### Results for crystals that contain iodine: calculated band gap and effective electron mass

Listed below are the band gap and effective electron mass of 7 crystals that contain iodine, as obtained from calculations at the PBEsol level with CP2K 2026.2. The geometries were taken from an earlier relaxation with r2SCAN. The mean atomic mass is determined by the formula of each crystal and is therefore independent of the calculations.

| crystal | structure | band gap (eV) | electron mass (mₑ) | mean atomic mass (u) |
|---|---|---|---|---|
| Cs2TeI3Cl3 | Fmm2 | 1.61 | 0.44 | 98 |
| AlI3O9 | P6_3 | 3.23 | 0.77 | 42 |
| AlGaI6O18 | P3 | 3.21 | 0.77 | 44 |
| GaI3O9 | P6_3 | 3.22 | 0.78 | 46 |
| Rb2Au2I5Cl | Cm | 0.64 | 0.23 | 123 |
| RbAuI3 | C2/m | 0.70 | 0.31 | 133 |
| CsBaI3 | Pnma | 3.50 | 0.29 | 130 |

Of all entries, GaI3O9 has the largest effective electron mass and Rb2Au2I5Cl the smallest effective electron mass, at 0.78 mₑ and 0.23 mₑ respectively. On the whole, a higher mean atomic mass is accompanied by a smaller effective electron mass. One departure from the trend concerns RbAuI3 and Rb2Au2I5Cl. With 133 u against 123 u, RbAuI3 has the higher mean atomic mass, but its effective electron mass (0.31 mₑ) is larger than that of Rb2Au2I5Cl (0.23 mₑ). The mean effective electron mass is 0.77 mₑ for the 3 entries that contain oxygen and 0.32 mₑ for all other entries.